For 6 crystals of space group Pm, the band gap, lattice parameter b and effective hole mass listed here were obtained from calculations with LDA, carried out in SIESTA 5.4.2.

```
crystal      band gap (eV)  b (Å)  hole mass (mₑ)
Al2Ga2SbP3             0.6   3.96            0.21
MgZn3Cd4O8             0.3   3.34            0.27
Al4In4Se5S3            1.0   3.78            0.28
MgZnCd2S4              1.8   3.96            0.45
HfTiAs2Br2             0.9   3.61            1.48
TaV2SbO10              1.3   3.74            2.03
```

The band gap ranges from 0.3 eV for MgZn3Cd4O8 to 1.8 eV for MgZnCd2S4. Crystals with a larger band gap tend, on the whole, to have a larger effective hole mass as well. Compare Al2Ga2SbP3 and MgZn3Cd4O8: the band gap is larger for Al2Ga2SbP3 (0.6 eV against 0.3 eV), whereas the effective hole mass of Al2Ga2SbP3 is smaller (0.21 mₑ against 0.27 mₑ). This does not follow the tendency. Measured band gaps are usually larger than those obtained with LDA. It should be borne in mind that such calculations do not establish whether all these crystals can be made. Some of them are purely hypothetical.